### Density and mean nearest-neighbour distance of crystals of space group Cm: calculated values

The following table holds the density and mean nearest-neighbour distance of 14 crystals of space group Cm. The values come from calculations in MACE with MACE-MPA-0. Unlike the other columns, the mean atomic mass comes directly from the formula.

```
crystal,density (g/cm³),mean atomic mass (u),mean nearest-neighbour distance (Å)
SnC7,3.93,25.3,1.54
FeCoNi2B4,7.25,34.4,1.95
AlGa2InO6,5.45,37.7,1.90
HfGe2SnO8,6.31,47.5,1.94
VMo2Si5Ge,6.22,50.7,2.58
ScBiO3,7.02,60.4,2.14
Al8In2Sb5P5,3.91,60.5,2.47
Si2GeSn,4.19,61.9,2.45
Si2Ge3Sn,4.54,65.5,2.44
AlGaSe3,4.79,66.7,2.46
In3PN2,5.88,67.2,2.25
Al2InSb3,4.65,89.0,2.71
Pd3PtSi2Ge2,9.48,89.5,2.48
KTlAg6Se4,6.66,100.5,2.77
```

The mean atomic mass and the mean nearest-neighbour distance tend to rise together: where the mean atomic mass is higher, the mean nearest-neighbour distance is mostly larger as well. Compared with VMo2Si5Ge, In3PN2 has a higher mean atomic mass (67.2 u against 50.7 u) but a mean nearest-neighbour distance that is smaller (2.25 Å against 2.58 Å). This pair runs against the tendency. In the table, the mean nearest-neighbour distance of KTlAg6Se4 (2.77 Å) is the largest, and that of SnC7 (1.54 Å) the smallest.